**Results for point defects in crystals that contain germanium: outward shift of the neighbours and gap between filled and empty levels**

For 8 point defects in crystals that contain germanium, the outward shift of the neighbours and gap between filled and empty levels were calculated with r2SCAN using VASP. The results are given in the table below.

| crystal | crystal structure | defect | mean outward shift of neighbours (Å) | gap between filled and empty levels (eV) |
|---|---|---|---|---|
| HfSi2Ge2SnN8 | P1 | Ge vacancy (site 1 of 2), cell of 27 atoms | 0.37 | 0.571 |
| Si7Ge2C3 | Cm | Ge-on-C antisite (site 1 of 3), cell of 36 atoms | 0.29 | 0.000 |
| Si5GeN8 | Pm | Si-on-N antisite (site 8 of 8), cell of 28 atoms | 0.26 | 0.949 |
| Si5GeSn2 | Amm2 | Sn-on-Ge antisite, cell of 32 atoms | 0.13 | 0.174 |
| GeSnTeSe | R3m | Te-on-Se antisite, cell of 28 atoms | 0.07 | 0.556 |
| Si2Ge3SnN8 | Pm | N vacancy (site 1 of 8), cell of 27 atoms | -0.12 | 0.000 |
| Si4Ge3Sn | Pmm2 | Sn vacancy, cell of 31 atoms | -0.37 | 0.000 |
| GeO2 | P4_12_12 | Ge vacancy, cell of 23 atoms | -0.39 | 1.683 |

A comparison of the outward shift of the neighbours with the gap between filled and empty levels revealed no systematic connection for these crystals. Among these crystals, the outward shift of the neighbours reached its maximum of 0.37 Å for the Ge vacancy in HfSi2Ge2SnN8 and its minimum of -0.39 Å for the Ge vacancy in GeO2.